## Crystals of three elements: minimum direct gap, mean nearest-neighbour distance and density

We calculate the minimum direct gap, mean nearest-neighbour distance and density of 14 crystals of three elements with HSEsol, using VASP 6.6.1, and collect the results in the table below. The column for mean atomic mass comes from the formula alone.

```
crystal                   minimum direct gap (eV)  mean atomic mass (u)  mean nearest-neighbour distance (Å)  density (g/cm³)
KMgF3 (cubic perovskite)                      9.9                 24.08                                2.142            3.227
ZnBeS2 (Pmc2_1)                               4.4                 34.63                                2.152            3.475
GaCuSe2 (I-42d)                               1.4                 72.80                                2.401            5.662
TiNiGe (half-Heusler)                         1.9                 59.73                                2.406            6.939
Zn3CdSe4 (P-4m2)                              2.0                 78.05                                2.466            5.487
Zn3HgSe4 (P-4m2)                              1.5                 89.08                                2.468            6.232
ZnBeTe2 (Pmc2_1)                              2.7                 82.40                                2.476            5.521
CaMg3Se4 (Cm)                                 3.4                 53.61                                2.581            3.203
Pb2SeS (P-4m2)                                1.3                131.36                                2.857            5.920
Sn2PbTe3 (P-3m1)                              0.4                137.90                                3.155            7.215
CsNa2P (Heusler)                              1.7                 52.47                                3.245            3.312
CsNa2As (Heusler)                             1.3                 63.45                                3.306            3.789
CsNa2Sb (Heusler)                             1.4                 75.16                                3.453            3.937
CsNa2Bi (Heusler)                             0.6                 96.97                                3.510            4.839
```

The table places KMgF3 at one end of the minimum direct gap range, with 9.9 eV, and Sn2PbTe3 at the other, with 0.4 eV. Crystals with a higher mean atomic mass mostly have a smaller minimum direct gap. Compare ZnBeTe2 with CsNa2As: ZnBeTe2 has the higher mean atomic mass, 82.40 u against 63.45 u, while its minimum direct gap of 2.7 eV is larger than the 1.3 eV of CsNa2As. The steps down the group in CsNa2P 1.7 eV, CsNa2As 1.3 eV, CsNa2Sb 1.4 eV, CsNa2Bi 0.6 eV do not move the minimum direct gap in one direction throughout.